Calculated band gaps for crystals of space group P3m1 that contain bromine

Calculated with r2SCAN+D3(BJ) in GPAW 26.7.0, the band gaps of 6 crystals of space group P3m1 that contain bromine are collected in the table below. Structures used here come from an earlier relaxation with PBE+D3(BJ). Unlike the other columns, the mean atomic mass comes directly from the formula.

| crystal | mean atomic mass (u) | band gap (eV) |
|---|---|---|
| Sr2I3Br | 106 | 4.28 |
| CdHgAsBr | 117 | 0.00 |
| Sn2I3Br | 116 | 1.96 |
| Ca2I3Br | 90 | 4.09 |
| Pb2I3Br | 146 | 2.57 |
| Cd2AsBr | 95 | 0.00 |

Band gap shows no clear dependence on mean atomic mass here. A similar mean atomic mass does not imply a similar band gap: CdHgAsBr and Sn2I3Br have 117 u and 116 u, but 0.00 eV and 1.96 eV.